# Band gap, effective electron mass and effective hole mass of crystals that contain phosphorus

Listed below are 18 crystals that contain phosphorus with their band gap, effective electron mass and effective hole mass, as computed with AK13 in VASP 6.6.1. Structural relaxation preceded these calculations and was performed with r2SCAN.

| crystal | band gap (eV) | electron mass (mₑ) | hole mass (mₑ) |
|---|---|---|---|
| MgSiAsP (I2_12_12_1) | 2.477 | 0.513 | 0.454 |
| Mg2SiGeP4 (I-4) | 2.341 | 0.783 | 0.504 |
| AlGa2As2P (Imm2) | 2.247 | 0.248 | 0.284 |
| ScPO4 (Cmmm) | 2.200 | 0.675 | 2.368 |
| MgZnSiGeP4 (I-4) | 2.152 | 0.612 | 0.482 |
| AlGa3InP5 (R3m) | 2.043 | 0.227 | 0.424 |
| MgSnAsP (I2_12_12_1) | 1.987 | 0.278 | 0.438 |
| Zn2SiGeP4 (I-4) | 1.907 | 0.599 | 0.385 |
| Al7Sb2As2P3 (R3m) | 1.434 | 0.478 | 0.371 |
| CsBe4P3 (P4/mmm) | 1.351 | 0.326 | 0.439 |
| Ga3B2P5 (R3m) | 1.163 | 0.312 | 0.315 |
| In2AsP (I-42d) | 1.122 | 0.088 | 0.245 |
| CsCd4P3 (P4/mmm) | 1.103 | 0.297 | 0.684 |
| Zn2GePbP4 (I-4) | 0.914 | 0.260 | 0.212 |
| MgPbAsP (I2_12_12_1) | 0.909 | 0.163 | 0.291 |
| B7Sb2As2P3 (R3m) | 0.861 | 0.382 | 0.370 |
| NbRuP (half-Heusler) | 0.419 | 0.299 | 0.648 |
| AlIn2Sb2P (P3m1) | 0.302 | 0.085 | 0.164 |

Crystals with a larger effective hole mass generally have a larger effective electron mass as well. CsCd4P3 departs from this tendency: its effective hole mass is larger than that of Zn2SiGeP4 (0.684 mₑ against 0.385 mₑ), yet its effective electron mass is smaller (0.297 mₑ against 0.599 mₑ). Of the crystals listed, Mg2SiGeP4 has the largest effective electron mass (0.783 mₑ) and AlIn2Sb2P the smallest (0.085 mₑ). The 4 crystals that contain silicon have a mean effective electron mass of 0.627 mₑ, the others a mean of 0.294 mₑ.

Calculations of this kind do not establish whether all of these crystals can be synthesized, and some of them exist only hypothetically.